Using CP2K 2026.2 and PBE+D4, we calculated the work function and density of states near the Fermi level for 7 films that contain copper, and the table shows the results. Before these calculations, the structures had been relaxed with PBEsol.

| crystal | crystal structure | film | work function (eV) | DOS within 0.2 eV of the Fermi level (states/eV per atom) |
|---|---|---|---|---|
| CuAg2Sb(100) | Pmn2_1 | 9.2 Å | 4.289 | 0.2 |
| CuAsS(001) | Pnma | 5.4 Å | 4.647 | 0.3 |
| SrGaCu2(11-20) | R-3m | 6.3 Å | 3.488 | 0.6 |
| Al2Cu(101) | I4/mcm | 7.5 Å | 4.624 | 0.4 |
| LaCu2(11-20) | P6/mmm | 10.7 Å | 3.384 | 0.8 |
| AlCu2Ag2(110) | I4mm | 8.4 Å | 4.568 | 0.4 |
| Cu4BiAs3S4(001) | – | 11 Å, Bi at the surface | 4.210 | 0.4 |

No crystal in the table exceeds the density of states near the Fermi level of LaCu2(11-20), at 0.8 states/eV per atom, and none falls below that of CuAg2Sb(100), at 0.2 states/eV per atom. The density of states near the Fermi level generally moves against the work function. Crystals with a larger work function mostly show a lower density of states near the Fermi level, even if not all of them do. Not every crystal fits. Al2Cu(101) has a work function of 4.624 eV and CuAg2Sb(100) one of 4.289 eV, so the work function of Al2Cu(101) is larger. Yet the density of states near the Fermi level of Al2Cu(101) is higher: 0.4 states/eV per atom against 0.2 states/eV per atom.